## Table of electron affinity, ionisation energy and band gap for films with (001) faces

Calculations with MS2 in VASP 6.6.1 gave the electron affinity, ionisation energy and band gap shown here for 11 films with (001) faces. The crystal structures were relaxed beforehand with PBEsol.

| crystal | crystal structure | film | electron affinity (eV) | ionisation energy (eV) | band gap (eV) |
|---|---|---|---|---|---|
| ZnO(001) | rock salt | 10.7 Å | 4.320 | 5.154 | 0.8 |
| Bi2Se3(001) | Pnma | 11.4 Å | 4.300 | 5.546 | 1.2 |
| MgZnO2(001) | – | 11 Å, Zn at the surface | 2.989 | 4.466 | 1.5 |
| Si5Se2O8(001) | – | 9 Å, Se at the surface | 3.896 | 6.717 | 2.8 |
| HfTiO4(001) | P2_1 | 5.0 Å | 1.849 | 4.766 | 2.9 |
| MgS(001) | rock salt | 7.8 Å | 2.438 | 5.749 | 3.3 |
| SnF2(001) | P4_12_12 | 12.4 Å | 2.376 | 5.842 | 3.5 |
| RbTcO4(001) | I4_1/a | 9.8 Å | 3.865 | 7.690 | 3.8 |
| HfO2(001) | P2_1/c | 10.3 Å | 3.311 | 7.217 | 3.9 |
| RbCl(001) | rock salt | 16.4 Å | 0.809 | 6.238 | 5.4 |
| LiF(001) | – | 10 Å, Li at the surface | 0.623 | 7.872 | 7.2 |

Of all entries, ZnO(001) has the largest electron affinity, 4.320 eV, and LiF(001) the smallest electron affinity, 0.623 eV. Crystals with a larger band gap tend to have a smaller electron affinity. The tendency does not hold in every case. Compare HfO2(001) and HfTiO4(001): the former has the larger band gap (3.9 eV against 2.9 eV), but its electron affinity is larger (3.311 eV against 1.849 eV). The 6 crystals that contain oxygen have a mean electron affinity of 3.372 eV, the remaining ones a mean of 2.109 eV.